The table lists the work function and surface energy of 10 films that contain niobium, which we calculate with PBE in SIESTA.

| crystal | crystal structure | film | work function (eV) | surface energy (J/m²) |
|---|---|---|---|---|
| ZrNbC2(11-20) | R-3m | 9.7 Å | 3.20 | 3.20 |
| TaNb2N3(10-10) | R32 | 5.9 Å | 3.69 | 3.05 |
| HfNbO4(101) | P4/mmm | 8.7 Å | 3.91 | 0.96 |
| NbVN2(11-20) | P3m1 | 6.2 Å | 3.95 | 1.46 |
| NbV2Si6(001) | C222 | 12.9 Å | 4.06 | 2.27 |
| TaNb3(110) | Fm-3m | 4.7 Å | 4.07 | 2.31 |
| TiNbRu2(110) | P4/mmm | 8.7 Å | 4.10 | 2.36 |
| NbSbF(11-20) | R3m | 6.1 Å | 4.49 | 0.16 |
| TiNbO4(100) | P-42_1m | 7.2 Å | 4.49 | 0.74 |
| TaNbSe8(100) | P422 | 12.0 Å | 5.17 | 0.10 |

- Sorting by surface energy, we find that the work function mostly falls as the surface energy rises.
- A case that does not fit is the comparison of TiNbRu2(110) (surface energy 2.36 J/m², work function 4.10 eV) with HfNbO4(101) (surface energy 0.96 J/m², work function 3.91 eV), where the higher surface energy is accompanied by a larger work function.
- TaNb3(110) and NbVN2(11-20) also depart from the tendency. TaNb3(110) has the higher surface energy of the two, at 2.31 J/m² against 1.46 J/m², yet its work function of 4.07 eV is larger than the 3.95 eV of NbVN2(11-20).
- TaNbSe8(100) gives the largest work function, 5.17 eV. At the other end, ZrNbC2(11-20) gives 3.20 eV.